We calculated the volume per atom, maximum zone-centre phonon frequency without LO shift, density and minimum optical phonon frequency of 16 crystals that contain boron with optB88-vdW, using SIESTA. The results are listed below.

| crystal | structure | volume per atom (Å³) | max. phonon at Γ, no LO shift (cm⁻¹) | density (g/cm³) | min. optical phonon at Γ (cm⁻¹) |
|---|---|---|---|---|---|
| InBSbP | R3m | 22.78 | 662.5 | 5.072 | 64.2 |
| AlAg2BS4 | I-4 | 19.29 | 597.8 | 4.108 | 22.9 |
| GaBAsP | R3m | 17.78 | 695.0 | 4.352 | 98.5 |
| BP | Fmm2 | 17.00 | 946.0 | 2.041 | 188.8 |
| AlBP2 | R3m | 16.65 | 693.3 | 2.487 | 137.9 |
| GaBP2 | P-4m2 | 16.29 | 656.0 | 3.632 | 164.2 |
| B2PN | P-6m2 | 12.59 | 1329.6 | 2.196 | −267.6 |
| InBN2 | P-6m2 | 12.37 | 884.8 | 5.155 | −500.9 |
| InBN2 | R3m | 10.93 | 1133.9 | 5.834 | 140.6 |
| MoB | Cmcm | 10.51 | 657.9 | 8.434 | 186.0 |
| TaB2 | P6/mmm | 9.30 | 796.0 | 12.055 | 387.6 |
| B2PN | P-4m2 | 8.95 | 908.5 | 3.090 | 414.8 |
| GaBN2 | R3m | 8.90 | 1058.2 | 5.062 | 258.2 |
| BN | Fmm2 | 8.89 | 1366.5 | 2.319 | 713.2 |
| BN | P-6m2 | 8.82 | 1375.0 | 2.336 | 54.7 |
| BN | wurtzite | 6.04 | 1121.6 | 3.413 | 471.8 |

InBSbP has the largest volume per atom in the table, 22.78 Å³, and BN (wurtzite) has the smallest volume per atom, 6.04 Å³. There is a tendency for the volume per atom to be smaller when the maximum zone-centre phonon frequency without LO shift is higher. The tendency does not hold for BP and MoB. Although BP has a higher maximum zone-centre phonon frequency without LO shift (946.0 cm⁻¹ against 657.9 cm⁻¹), its volume per atom of 17.00 Å³ is larger than the 10.51 Å³ of MoB. The same happens with B2PN (P-6m2) and B2PN (P-4m2): B2PN (P-6m2) has the higher maximum zone-centre phonon frequency without LO shift, 1329.6 cm⁻¹ versus 908.5 cm⁻¹, while its volume per atom, 12.59 Å³, is larger than that of B2PN (P-4m2), 8.95 Å³. Read a negative phonon frequency in this table as an imaginary one. An imaginary frequency means that this form of the structure is not stable.